## Electron affinity, ionisation energy and band gap of films that contain tin from calculation

We calculated the electron affinity, ionisation energy and band gap of 9 films that contain tin with LDA, using CP2K, and collect the results in the table below. All calculations were performed on structures that had previously been relaxed with PBE.

| crystal | crystal structure | film | electron affinity (eV) | ionisation energy (eV) | band gap (eV) |
|---|---|---|---|---|---|
| Cs2SnCl6(111) | Fm-3m | 12.4 Å | 4.43 | 7.0 | 2.5 |
| TiSnS4(110) | Imma | 10.2 Å | 5.63 | 6.4 | 0.7 |
| TiSnPb2O6(010) | Amm2 | 4.0 Å | 4.20 | 5.5 | 1.3 |
| CdSn2Te2Se(010) | P2_1/m | 6.6 Å | 4.67 | 5.1 | 0.5 |
| Mg2Zn3SnSe3S3(10-10) | P31m | 6.0 Å | 3.75 | 5.1 | 1.3 |
| Sn4PbSe5(100) | I4/mmm | 4.3 Å | 3.89 | 5.0 | 1.1 |
| CdSnTe3(11-20) | R3m | 8.7 Å | 4.32 | 5.0 | 0.7 |
| MgSn2O3(010) | P2_1/m | 6.0 Å | 3.47 | 4.9 | 1.4 |
| Si2Ge3Sn(100) | I-4m2 | 4.1 Å, H-capped | 3.19 | 4.6 | 1.4 |

For the majority of entries, a crystal whose electron affinity is larger than that of another also has a higher ionisation energy. For CdSnTe3(11-20) and Mg2Zn3SnSe3S3(10-10) the trend is reversed: CdSnTe3(11-20) has the larger electron affinity of the two (4.32 eV against 3.75 eV), while its ionisation energy is lower (5.0 eV against 5.1 eV). Of all entries, the ionisation energy is highest for Cs2SnCl6(111), at 7.0 eV, and lowest for Si2Ge3Sn(100), at 4.6 eV.